## Mean nearest-neighbour distance and density of states near the Fermi level of films that contain tantalum

Calculated quantities: mean nearest-neighbour distance and density of states near the Fermi level. Set: 17 films that contain tantalum. Method: LDA. Program: VASP 6.6.1.

```
crystal          crystal structure                    film  mean nearest-neighbour distance (Å)  DOS within 0.2 eV of the Fermi level (states/eV per atom)
TaWN2(11-20)                  P3m1                   7.5 Å                               1.9855                                                       0.47
TaC(110)               zinc blende                  10.1 Å                               2.0282                                                       0.44
Ta2NbCN2(010)                 Amm2                  18.2 Å                               2.0590                                                       0.39
TaMoC2(11-20)                P-6m2                   8.8 Å                               2.1016                                                       0.55
TaNb2N3(11-20)                   –  9 Å, Ta at the surface                               2.1276                                                       0.55
TaNb2CN2(010)                 Immm                   4.4 Å                               2.1410                                                       0.48
TiTaSi4(010)                P2_1/m                   3.6 Å                               2.4360                                                       0.59
TaNbAsP(100)                  Imm2                   6.7 Å                               2.4620                                                       0.65
Ta2Ni(101)                  I4/mcm                   3.8 Å                               2.4628                                                       1.11
TaAl2Ni(100)                 I-4m2                   7.5 Å                               2.4889                                                       0.78
Ta2W3MoSi3(010)                  –  9 Å, Mo at the surface                               2.4981                                                       0.82
TaW5(100)                     P2/m                   5.5 Å                               2.5412                                                       0.97
TaV2W3(010)                   Cmmm                   8.9 Å                               2.6168                                                       0.83
TaMo4(010)                    Fmmm                   6.7 Å                               2.6658                                                       1.02
Ta2NbAl9(100)                 C2/m                   8.5 Å                               2.6715                                                       0.73
TiTaNbMo3(010)                Cmm2                   6.8 Å                               2.6747                                                       1.19
Hf2Ta3(110)                   C2/m                   8.8 Å                               2.6929                                                       1.32
```

Crystals with a higher density of states near the Fermi level mostly have a larger mean nearest-neighbour distance as well. The tendency does not hold for Ta2Ni(101) compared with Ta2NbAl9(100). Although the density of states near the Fermi level of Ta2Ni(101) is higher (1.11 states/eV per atom against 0.73 states/eV per atom), its mean nearest-neighbour distance, 2.4628 Å, is smaller than the 2.6715 Å of Ta2NbAl9(100). Averaged over the 4 crystals that contain carbon, the density of states near the Fermi level is 0.47 states/eV per atom. Averaged over the rest, it is 0.85 states/eV per atom. Density of states near the Fermi level ranges from 0.39 states/eV per atom for Ta2NbCN2(010) to 1.32 states/eV per atom for Hf2Ta3(110).